This table collects mean nearest-neighbour distance, Young's modulus and Debye temperature for 7 crystals that contain gallium, each calculated with PW91 in GPAW.

| crystal | structure | mean nearest-neighbour distance (Å) | Young's modulus (GPa) | elastic Debye temperature (K) |
|---|---|---|---|---|
| GaN | wurtzite | 1.9869 | 253.19 | 601 |
| GaP | zinc blende | 2.3981 | 122.86 | 423 |
| GaAl3As4 | P-43m | 2.4817 | 100.44 | 367 |
| GaAlAs2 | P-4m2 | 2.4834 | 100.21 | 351 |
| Ga3AlAs4 | P-43m | 2.4851 | 99.89 | 337 |
| GaAs | zinc blende | 2.4945 | 98.83 | 323 |
| GaSb | zinc blende | 2.6855 | 71.87 | 248 |

Young's modulus ranges from 71.87 GPa for GaSb up to 253.19 GPa for GaN. Here the order by Young's modulus is the exact reverse of the order by mean nearest-neighbour distance. GaP 122.86 GPa, GaAs 98.83 GPa, GaSb 71.87 GPa: one element steps down its group, and the Young's modulus goes down with each step.